Exercise: distance to the site's neighbours, change in volume per atom and substitution energy for a set of boron-doped crystals that contain carbon

Here 14 boron-doped crystals that contain carbon are set out with their distance to the site's neighbours, change in volume per atom and substitution energy. None of these figures is measured: each was computed with PET-OMat-S in UPET.

```
crystal     crystal structure                                                               defect  mean distance to neighbours (Å)  change in volume (%)  substitution energy (eV)
HfC                    P6_3mc                                            B-doped, cell of 32 atoms                           2.2868                 −2.16                      1.89
SiC                      Imm2  B-doped, +2.25% biaxial strain in the (110) plane, cell of 32 atoms                           1.9643                  0.63                      1.79
W2Si3C5                   R3m                                            B-doped, cell of 40 atoms                           1.7504                 −1.56                      1.53
Hf4C3N                  Pm-3m                                            B-doped, cell of 32 atoms                           2.3378                  0.67                      1.07
NbMoCN                 P6_3mc                                            B-doped, cell of 32 atoms                           2.2536                  0.56                      0.48
Nb2InC               P6_3/mmc                                            B-doped, cell of 32 atoms                           2.2362                  0.50                      0.23
Si5GeC4                    Cm                                            B-doped, cell of 30 atoms                           1.7368                 −2.66                      0.22
Si4GeSnC4                P3m1                                            B-doped, cell of 30 atoms                           2.0049                  1.51                      0.21
Nb4C3                    R-3m                                            B-doped, cell of 28 atoms                           2.2791                  0.56                      0.14
Hf2Ta2NbC5               C2/m                                            B-doped, cell of 30 atoms                           2.2855                  0.56                      0.11
Ta2NbC3                  Immm                                            B-doped, cell of 30 atoms                           2.2627                  0.55                     −0.04
Si5Ge2SnC4               P3m1                                            B-doped, cell of 36 atoms                           2.0417                  0.96                     −0.35
Si2GeC                   P3m1                                            B-doped, cell of 36 atoms                           2.0566                  0.69                     −1.17
SiCO4                  C222_1                                            B-doped, cell of 24 atoms                           1.4632                  3.52                     −2.33
```

Of all the crystals listed, B-doped Hf4C3N has the largest distance to the site's neighbours (2.3378 Å) and B-doped SiCO4 the smallest (1.4632 Å). Knowing the substitution energy of a crystal in this table tells us little about its distance to the site's neighbours. Each defect is neutral, and its energy is given for atoms exchanged with the pure elements.